This table holds the calculated band gap and effective electron mass of 8 crystals of four elements. The calculations were done in SIESTA at the vdW-DF level. The structures used here come from an earlier relaxation with LDA. Unlike the other columns, the mean atomic mass is simply worked out from the formula.

| crystal | band gap (eV) | electron mass (mₑ) | mean atomic mass (u) |
|---|---|---|---|
| KLaHf2O6 (P4/mmm) | 3.64 | 1.05 | 63.10 |
| La2ScAlO6 (P4/mmm) | 3.14 | 0.70 | 44.58 |
| KLaZr2O6 (P4/mmm) | 3.15 | 0.60 | 45.64 |
| BaSrZr2O6 (Pmm2) | 3.38 | 0.58 | 50.34 |
| BaSrHf2O6 (P4/mmm) | 3.84 | 0.47 | 67.79 |
| Be2SiSnN4 (Aem2) | 2.96 | 0.41 | 27.61 |
| KLaSn2O6 (P4/mmm) | 1.74 | 0.22 | 51.14 |
| AlIn2As2P (Cm) | 1.09 | 0.08 | 72.91 |

KLaHf2O6 has the largest effective electron mass of all entries (1.05 mₑ), while AlIn2As2P has the smallest (0.08 mₑ). Crystals with a larger effective electron mass mostly have a larger band gap as well. An exception: La2ScAlO6 has an effective electron mass of 0.70 mₑ and BaSrHf2O6 one of 0.47 mₑ, so the effective electron mass of La2ScAlO6 is larger. Even so, the band gap of La2ScAlO6 (3.14 eV) is smaller than that of BaSrHf2O6 (3.84 eV). Splitting the table helps here: the 4 crystals that contain lanthanum have an average effective electron mass of 0.64 mₑ, the other crystals one of 0.38 mₑ.